### Results for films with (001) faces: surface energy and mean nearest-neighbour distance

Listed below are 10 films with (001) faces with their surface energy and mean nearest-neighbour distance. All values were computed with PET-MAD-S 1.6 using UPET.

| crystal | crystal structure | film | surface energy (J/m²) | mean nearest-neighbour distance (Å) |
|---|---|---|---|---|
| SnF2(001) | P4_12_12 | 10.2 Å | 0.181 | 2.084 |
| SnS2(001) | Fd-3m | 7.8 Å | 0.413 | 2.517 |
| BiSb(001) | P2/m | 12.8 Å | 0.226 | 2.935 |
| W(001) | bcc | 4.7 Å | 4.433 | 2.658 |
| Au(001) | bcc | 14.9 Å | 1.224 | 2.821 |
| CaSi(001) | Cmcm | 13.5 Å | 0.910 | 2.740 |
| WSi2(001) | I4/mmm | 7.8 Å | 2.183 | 2.546 |
| MgGeO3(001) | C2/c | 7.7 Å | 1.471 | 1.774 |
| RhSi(001) | P2_1/c | 5.1 Å | 1.563 | 2.385 |
| PdSbTe(001) | P2_13 | 6.6 Å | 0.395 | 2.663 |

No clear relation between mean nearest-neighbour distance and surface energy is apparent in this table.